All values in the table are calculated. They cover the mean nearest-neighbour distance and band gap of 11 crystals of space group I4/m that contain oxygen and come from PBE runs in Quantum ESPRESSO 7.5.

<table>
<tr><th>crystal</th><th>mean nearest-neighbour distance (Å)</th><th>band gap (eV)</th></tr>
<tr><td>Ca4ZnO5</td><td>2.31</td><td>3.05</td></tr>
<tr><td>Sr2TaBiO6</td><td>2.16</td><td>2.76</td></tr>
<tr><td>BaTiO3</td><td>1.99</td><td>2.65</td></tr>
<tr><td>Sr2ZrTiO6</td><td>2.12</td><td>2.64</td></tr>
<tr><td>Sr2NbBiO6</td><td>2.16</td><td>2.24</td></tr>
<tr><td>ZrTiPb2O6</td><td>2.14</td><td>2.18</td></tr>
<tr><td>Sr2VBiO6</td><td>2.08</td><td>0.94</td></tr>
<tr><td>Sr2NiIrO6</td><td>2.09</td><td>0.00</td></tr>
<tr><td>La2ScTiO6</td><td>2.11</td><td>0.00</td></tr>
<tr><td>TiTaPb2O6</td><td>2.16</td><td>0.00</td></tr>
<tr><td>Sr2ZrNbO6</td><td>2.17</td><td>0.00</td></tr>
</table>

Of these crystals, Ca4ZnO5 has the largest mean nearest-neighbour distance, at 2.31 Å, whilst BaTiO3 has the smallest mean nearest-neighbour distance, at 1.99 Å. The values give no clear sign that band gap and mean nearest-neighbour distance are connected in this set.